Computed work function, surface energy and mean nearest-neighbour distance for films with (010) faces

The table below gives the work function, surface energy and mean nearest-neighbour distance for 15 films with (010) faces, all of them calculated with PBEsol in VASP 6.6.1.

| crystal | crystal structure | film | work function (eV) | surface energy (J/m²) | mean nearest-neighbour distance (Å) |
|---|---|---|---|---|---|
| Sb4Te5Se(010) | Cm | 6.3 Å | 4.40 | 0.42 | 2.799 |
| Li2RuSb2(010) | Cmcm | 7.0 Å | 3.89 | 0.18 | 2.719 |
| CrSb2(010) | Pnnm | 10.1 Å | 4.61 | 1.04 | 2.695 |
| TaNbAs4(010) | Cm | 5.1 Å | 4.40 | 1.87 | 2.558 |
| TiNbSi4(010) | Amm2 | 5.3 Å | 4.60 | 2.19 | 2.486 |
| PtGe(010) | Pnma | 5.6 Å | 4.78 | 1.39 | 2.459 |
| NiRuGe2(010) | Pmn2_1 | 5.6 Å | 4.72 | 2.49 | 2.399 |
| ScCoSi(010) | Pnma | 4.0 Å | 3.43 | 2.13 | 2.290 |
| NiPdSi2(010) | P2_1/m | 5.1 Å | 4.61 | 1.76 | 2.268 |
| CoNiSi2(010) | Pmn2_1 | 15.5 Å | 4.97 | 2.92 | 2.254 |
| Ta3CN2(010) | Amm2 | 13.5 Å | 4.68 | 3.80 | 2.052 |
| Si3GeC2(010) | Cc | 10.1 Å | 4.83 | 1.52 | 1.947 |
| HfVO4(010) | Cmmm | 9.9 Å | 4.92 | 0.76 | 1.933 |
| CoB(010) | Pnma | 7.6 Å | 5.45 | 3.48 | 1.932 |
| TiVO4(010) | Cmmm | 9.8 Å | 5.27 | 0.53 | 1.876 |

Crystals with a larger work function tend to have a smaller mean nearest-neighbour distance, although the trend is not strict. An exception is CrSb2(010): its work function of 4.61 eV is larger than that of ScCoSi(010) (3.43 eV), but its mean nearest-neighbour distance is larger, 2.695 Å compared with 2.290 Å. A further exception is found for PtGe(010) and NiPdSi2(010): PtGe(010) has the larger work function (4.78 eV against 4.61 eV), yet its mean nearest-neighbour distance of 2.459 Å is larger than the 2.268 Å of NiPdSi2(010).